Table of band gap on the k-point mesh and maximum atomic spin moment for crystals of space group P2_12_12_1 that contain oxygen

The table lists the band gap on the k-point mesh and maximum atomic spin moment of 13 crystals of space group P2_12_12_1 that contain oxygen, calculated with r2SCAN in VASP 6.6.1. A prior PBE+U relaxation fixes the structures used here. Zero stands for any gap under 0.1 eV.

```
crystal	gap on the k-point mesh (eV)	max. spin moment of an atom (μB)
MnCoAg2O3	0.2	4.41
NaLiNi2O3	1.2	1.57
RbNiBO3	2.3	1.64
CaCrRhO4	0.3	2.03
CaTlNiO4	0.7	1.89
CaVTlO4	2.7	0.00
LiMnSiO4	0.7	3.79
SrMnTlO4	1.5	1.73
CsSrVO4	4.0	0.00
SrLaCrO4	1.7	2.76
CsRbMnO2	0.3	4.25
SrScFeO4	2.2	3.98
Cs2RbMnO3	0.8	3.49
```

CsSrVO4 tops the table in band gap on the k-point mesh with 4.0 eV. MnCoAg2O3 sits at the bottom with 0.2 eV. A larger maximum atomic spin moment usually goes with a smaller band gap on the k-point mesh in this set. SrScFeO4 and CaTlNiO4 go the other way. SrScFeO4 has the larger maximum atomic spin moment, 3.98 μB against 1.89 μB, and still its band gap on the k-point mesh is larger, 2.2 eV against 0.7 eV.